### Calculated band gaps of crystals of space group P-3m1

Calculations with HSE06 in VASP were made for 18 crystals of space group P-3m1, and the band gaps obtained from them are listed below. Relaxation of the crystal structures had been carried out earlier, with PBE. The column with the mean atomic mass did not come from the calculations but from the formulas.

```
crystal      mean atomic mass (u)  band gap (eV)
ZrHfTaN3                    82.11            0.0
SnPb2Te2Se                 144.55            0.7
YAl2N3                      30.82            1.7
YIn2N3                      60.09            1.7
Cs2HfF6                     62.03            9.3
SrZn2As2                    73.64            1.1
Lu2GaInO6                   63.05            2.9
ZrTi2Pb3O9                  63.50            3.3
ZrHfNbN3                    67.44            0.0
ZrSiO4                      30.55            5.3
Na3I2Cl                     59.70            4.3
Cr5Te8                      98.52            0.0
HfTa2O6                     70.71            0.0
YGa2N3                      45.06            2.3
Ag2PtF6                     58.31            4.0
RbK2Cr2AgO8                 35.97            3.6
Ge2PbSe3                    98.23            0.4
Cs2BaHfS4                   88.73            0.0
```

The series YAl2N3 1.7 eV, YGa2N3 2.3 eV, YIn2N3 1.7 eV, in which one element moved down its group, showed no steady trend in the band gap. Where the band gap was larger, the mean atomic mass was mostly lower. One exception was Cs2HfF6: its band gap was larger than that of YAl2N3 (9.3 eV against 1.7 eV), yet its mean atomic mass, 62.03 u, was higher than the 30.82 u of YAl2N3.